Below are calculated values of electron affinity, minimum direct gap and ionisation energy for 8 sheets that contain chlorine. All calculations used HSE06@PBE in GPAW. Structures: relaxed in advance with PBE+D3(BJ), not with the method used for these values.

```
crystal          form  electron affinity (eV)  minimum direct gap (eV)  ionisation energy (eV)
NbS2Cl2      2 layers                    3.48                     2.38                    5.86
MgZnCl4      2 layers                    2.97                     6.06                    8.94
ZrCl2        2 layers                    2.65                     2.12                    4.09
CdCl2        5 layers                    4.06                     4.87                    8.90
ZnCl2        3 layers                    3.32                     5.43                    8.76
NaNbCl6  single layer                    4.68                     3.93                    8.61
AlAgCl4      4 layers                    3.16                     4.67                    7.67
BeCl2        4 layers                    1.25                     7.65                    8.47
```

Most crystals with a larger minimum direct gap also show a higher ionisation energy. BeCl2 departs from the tendency relative to CdCl2: a larger minimum direct gap (7.65 eV against 4.87 eV) with a lower ionisation energy (8.47 eV against 8.90 eV).